**Crystals of space group I4/mmm, longitudinal speed of sound, lattice parameter a and maximum zone-centre phonon frequency without LO shift**

Calculated with HSE06 in the unnamed plane-wave code, the longitudinal speed of sound, lattice parameter a and maximum zone-centre phonon frequency without LO shift of 17 crystals of space group I4/mmm are listed here.

```
crystal,longitudinal speed of sound (km/s),a (Å),"max. phonon at Γ, no LO shift (cm⁻¹)"
VCo2Si2,7.3,3.5305,587
Ti3C2N,10.8,3.0192,693
NbAl5Pt2,5.3,4.0769,358
Ti3VC4,10.6,4.2513,711
NbGe2,6.4,3.3699,221
InNi3,5.0,3.8427,255
Al4Co2RhRu,7.4,4.1055,442
Al4Co2AgRu,6.8,3.9952,400
V2Ga,6.7,3.1010,306
TiCo2Si2,7.7,3.6164,566
NbAl5Ir2,6.1,4.0259,395
InNiSn,4.2,4.3747,190
Hf3C2N,6.5,3.2537,646
NbAl5Ni2,7.3,3.9492,374
Zr2N2O,7.2,3.9987,758
Al4Co2CuRu,7.2,3.9407,400
WSi2,7.3,3.2064,451
```

As a rule, though not in every case, the crystals with a higher longitudinal speed of sound also have a higher maximum zone-centre phonon frequency without LO shift. An exception is NbAl5Ni2. Its longitudinal speed of sound, 7.3 km/s, is higher than that of Hf3C2N, 6.5 km/s, but its maximum zone-centre phonon frequency without LO shift, 374 cm⁻¹, is lower than the 646 cm⁻¹ of Hf3C2N. For NbGe2 and Hf3C2N the longitudinal speeds of sound are nearly equal, 6.4 km/s and 6.5 km/s, while the maximum zone-centre phonon frequencies without LO shift differ clearly, 221 cm⁻¹ and 646 cm⁻¹.